**Calculated values of density of states near the Fermi level, formation energy and mean nearest-neighbour distance for crystals that contain titanium**

The following table contains the calculated density of states near the Fermi level, formation energy and mean nearest-neighbour distance for 10 crystals that contain titanium. All values were obtained with r2SCAN+rVV10 in VASP.

```
crystal	DOS within 0.2 eV of the Fermi level (states/eV per atom)	formation energy (eV/atom)	mean nearest-neighbour distance (Å)
TiSnTe4 (P3m1)	0.418	-0.452	2.8624
TiWGe (R3m)	0.847	0.181	2.7513
TiPt2Te3Se3 (P3m1)	0.358	-0.627	2.6107
TiTaSe4 (P-3m1)	0.413	-1.104	2.5731
Ti3Ir3Si2Ge (P-62m)	0.584	-0.954	2.4929
TiSnS4 (P2/m)	0.087	-1.011	2.4723
TiWSe2S2 (P3m1)	0.297	-0.962	2.4544
TiNbC2 (P4/mmm)	0.308	-0.914	2.2031
TiTaNb2C2 (P3m1)	0.612	-0.634	2.1788
TiWC (R3m)	0.658	-0.416	2.1041
```

No clear relation between the mean nearest-neighbour distance and the formation energy was found in this table. Among these crystals, the mean nearest-neighbour distance reached its maximum of 2.8624 Å for TiSnTe4 and its minimum of 2.1041 Å for TiWC.